For this report, 9 crystals with the fcc structure were studied. Their lattice parameter a and density, as calculated with r2SCAN+rVV10 in VASP 6.6.1, are shown in the table.

| crystal | a (Å) | density (g/cm³) |
|---|---|---|
| Ni | 3.471 | 9.3 |
| Cu | 3.569 | 9.3 |
| Tc | 3.844 | 11.3 |
| Ir | 3.847 | 22.4 |
| Al | 3.983 | 2.8 |
| W | 4.015 | 18.9 |
| Au | 4.097 | 18.8 |
| Nb | 4.202 | 8.3 |
| Ta | 4.204 | 16.2 |

The lattice parameter a ranges from 3.471 Å for Ni up to 4.204 Å for Ta. In this table, there is no clear relation between the density and the lattice parameter a.